### Calculated density of states near the Fermi level, distance to the site's neighbours and change in volume per atom for point defects in crystals that contain aluminium

Each of the 9 point defects in crystals that contain aluminium in the table has its density of states near the Fermi level, distance to the site's neighbours and change in volume per atom listed, as calculated with BEEF-vdW in VASP.

| crystal | crystal structure | defect | DOS within 0.4 eV of the Fermi level (states/eV per atom) | mean distance to neighbours (Å) | change in volume (%) |
|---|---|---|---|---|---|
| Al3Cu2 | P-3m1 | Sn-doped, cell of 30 atoms | 0.301 | 2.665 | 2.94 |
| AlNi | CsCl type | 6.25% Hf | 0.451 | 2.585 | 2.45 |
| Al | fcc | Sb-doped, cell of 36 atoms | 0.399 | 2.957 | 2.22 |
| MnAlCo2 | Heusler | Ir-doped, cell of 32 atoms | 0.747 | 2.542 | 1.48 |
| AlRu | CsCl type | 6.25% As | 0.649 | 2.746 | 1.04 |
| AlRh | CsCl type | Pt-doped, cell of 32 atoms | 0.416 | 2.642 | 0.54 |
| Al3Pt2 | P-3m1 | Ga-doped, cell of 45 atoms | 0.205 | 2.627 | 0.18 |
| TiAlCu2 | Heusler | Ga-doped, cell of 32 atoms | 0.509 | 2.641 | -0.03 |
| AlPt2 | Pnma | 6.25% Pd | 0.365 | 2.833 | -0.08 |

For these crystals, the change in volume per atom and the distance to the site's neighbours show no evident connection. The change in volume per atom ranges from -0.08 % for AlPt2 with 6.25% Pd up to 2.94 % for Sn-doped Al3Cu2.